# Table of Poisson's ratio and longitudinal speed of sound for crystals that contain carbon

This page collects the Poisson's ratio and longitudinal speed of sound of 8 crystals that contain carbon, as calculated with SevenNet-l3i5 in SevenNet 0.13.0.

| crystal | structure | Poisson's ratio | longitudinal speed of sound (km/s) |
|---|---|---|---|
| TiVC2 | Fd-3m | 0.251 | 9.41 |
| Zr3CN2 | C2/m | 0.271 | 7.63 |
| VC | rock salt | 0.288 | 9.35 |
| Ta2NbCN2 | P3m1 | 0.289 | 6.63 |
| Cr8BC3 | P422 | 0.300 | 8.26 |
| V2W3C2N3 | Pm | 0.312 | 6.87 |
| TiAl2Mo3C2 | P3m1 | 0.323 | 6.24 |
| HfSiC2 | P6_3mc | 0.353 | 5.78 |

A higher longitudinal speed of sound tends to go with a lower Poisson's ratio, although not in every case. This does not hold for VC and Zr3CN2. The longitudinal speed of sound of VC is higher (9.35 km/s against 7.63 km/s), but its Poisson's ratio of 0.288 is higher than the 0.271 of Zr3CN2. The Poisson's ratio ranges from 0.251 for TiVC2 up to 0.353 for HfSiC2.